# Computed band gaps for a set of crystals of space group P31m

We calculated the band gaps of 16 crystals of space group P31m at the LDA level with GPAW. The values are listed in the table below. The atomic positions and cell parameters used were those obtained from a previous PBEsol relaxation. The mean atomic mass listed in the table is not a calculated quantity but follows directly from the chemical formula.

| crystal | band gap (eV) | mean atomic mass (u) |
|---|---|---|
| Pt3TeSe5 | 0.000 | 123.08 |
| Sn3TeSe5 | 0.152 | 97.62 |
| Pd3TeSe5 | 0.000 | 93.52 |
| Cd6TeSe3S2 | 0.597 | 91.92 |
| Al5InAs6 | 1.354 | 58.27 |
| MgZn3Cd2S6 | 1.607 | 53.14 |
| Ga3B3As5N | 1.030 | 52.52 |
| Mg2Zn3CdS6 | 1.992 | 45.79 |
| Ga5InN6 | 1.520 | 45.62 |
| Y3Al2InN6 | 1.208 | 43.30 |
| Sc2AlGa3P6 | 1.414 | 42.66 |
| Sc2AlGa3P5N | 0.172 | 41.24 |
| Al2Ga3InN6 | 2.204 | 38.50 |
| Sc2AlGa3N6 | 2.525 | 34.18 |
| MgZn2O3 | 1.470 | 33.84 |
| Al5GaP6 | 1.587 | 32.54 |

The mean atomic mass and the band gap are inversely correlated in this set: a higher mean atomic mass is mostly accompanied by a smaller band gap. The trend does not hold for MgZn3Cd2S6 and Sc2AlGa3P5N. The mean atomic mass is higher for MgZn3Cd2S6 (53.14 u) than for Sc2AlGa3P5N (41.24 u), but the band gap of MgZn3Cd2S6, 1.607 eV, is larger than the 0.172 eV of Sc2AlGa3P5N. A mean band gap of 0.187 eV is found for the 4 crystals that contain selenium, and a mean of 1.507 eV for all others. Sc2AlGa3N6 (34.18 u) and MgZn2O3 (33.84 u) differ little in mean atomic mass. Their band gaps, 2.525 eV and 1.470 eV, are however clearly distinct.